The table lists 12 crystals of space group P4mm that contain rhodium. For each, the elastic constant C13, lattice parameter a and elastic constant C12 come from MACE-MPA-0 calculations run in MACE.

\begin{tabular}{lrrr}
\hline
crystal & C13 (GPa) & a (Å) & C12 (GPa) \\
\hline
TaAlCoRh & 177.7 & 2.920 & 140 \\
HfAlCoRh & 172.7 & 3.087 & 136 \\
Ti3Ta2CuRh4 & 163.4 & 2.895 & 127 \\
Ga2Fe3Co3Rh2 & 157.5 & 2.941 & 150 \\
TiAlNiRh & 156.3 & 3.050 & 163 \\
TaAl3Rh2 & 148.1 & 3.067 & 176 \\
TiAlCuRh & 144.2 & 2.983 & 124 \\
TiAlCoRh & 143.2 & 3.035 & 171 \\
Al3NiRhRu & 116.8 & 2.997 & 126 \\
Ag3Rh3Sb2 & 86.1 & 4.095 & 96 \\
Al2CuRh & 80.2 & 3.257 & 134 \\
RhBiSO2 & 68.9 & 4.010 & 71 \\
\hline
\end{tabular}

In most cases, the crystal with the higher elastic constant C13 has the smaller lattice parameter a. Compare HfAlCoRh with TiAlCuRh: elastic constant C13 172.7 GPa against 144.2 GPa, lattice parameter a 3.087 Å against 2.983 Å. The elastic constant C13 of HfAlCoRh is higher, and still its lattice parameter a is larger. A further exception is TaAl3Rh2 compared with Al3NiRhRu. TaAl3Rh2 has the higher elastic constant C13 (148.1 GPa versus 116.8 GPa), while its lattice parameter a of 3.067 Å is larger than that of Al3NiRhRu, which is 2.997 Å. The 8 crystals that contain aluminium have a mean lattice parameter a of 3.050 Å. For the others the mean is 3.485 Å.